**A table of change in volume per atom, density of states near the Fermi level and distance to the site's neighbours for point defects in crystals that contain silicon**

The 7 point defects in crystals that contain silicon in the table were treated with r2SCAN in the unnamed plane-wave code, and their change in volume per atom, density of states near the Fermi level and distance to the site's neighbours are given as calculated.

| crystal | crystal structure | defect | change in volume (%) | DOS within 0.4 eV of the Fermi level (states/eV per atom) | mean distance to neighbours (Å) |
|---|---|---|---|---|---|
| Ti3SiC2 | P6_3/mmc | N-doped, cell of 48 atoms | -0.4 | 0.307 | 2.126 |
| Si2GeC | Pmc2_1 | 25% P | -1.3 | 0.162 | 2.319 |
| ThCoSi3 | I4mm | Al-doped, cell of 25 atoms | 0.8 | 0.359 | 2.376 |
| Si7Sn3 | R3m | 14.3% As | 1.4 | 0.131 | 2.444 |
| NbSi2 | P6_422 | 16.7% Cr | -3.0 | 0.343 | 2.641 |
| Rh3Si2 | P-3m1 | Pt-doped, cell of 30 atoms | 0.6 | 0.212 | 2.683 |
| TaSi2 | Fddd | 25% Zr | 2.8 | 0.278 | 2.904 |

Ranked by change in volume per atom, the crystals show no orderly sequence in density of states near the Fermi level. The density of states near the Fermi level ranges from 0.131 states/eV per atom for Si7Sn3 with 14.3% As to 0.359 states/eV per atom for Al-doped ThCoSi3.